### Band gaps in crystals of space group R-3m, calculated values

LDA calculations in VASP supply the band gaps for the 7 crystals of space group R-3m of this table. All structures come from an earlier relaxation with r2SCAN+D3(BJ). Mean atomic masses come from the chemical formulas, not from the calculations.

| crystal | mean atomic mass (u) | band gap (eV) |
|---|---|---|
| Bi2Te3 | 160.2 | 0.4 |
| Bi2TeSe2 | 140.7 | 0.6 |
| Bi2TeS2 | 121.9 | 1.0 |
| Sb2TeSe2 | 105.8 | 0.3 |
| Sn3TeSe8 | 93.0 | 0.0 |
| Ga2TeSe2 | 85.0 | 0.0 |
| Al2TeSe2 | 67.9 | 0.0 |

A mean band gap of 0.7 eV holds for the 3 crystals that contain bismuth, and one of 0.1 eV for the others. As a rule, the mean atomic mass is higher where the band gap is larger, with some exceptions. Bi2TeS2 runs against this: its band gap is larger than that of Bi2Te3 (1.0 eV against 0.4 eV), yet its mean atomic mass is lower (121.9 u against 160.2 u).

The band gaps from LDA are usually smaller than those found by measurement.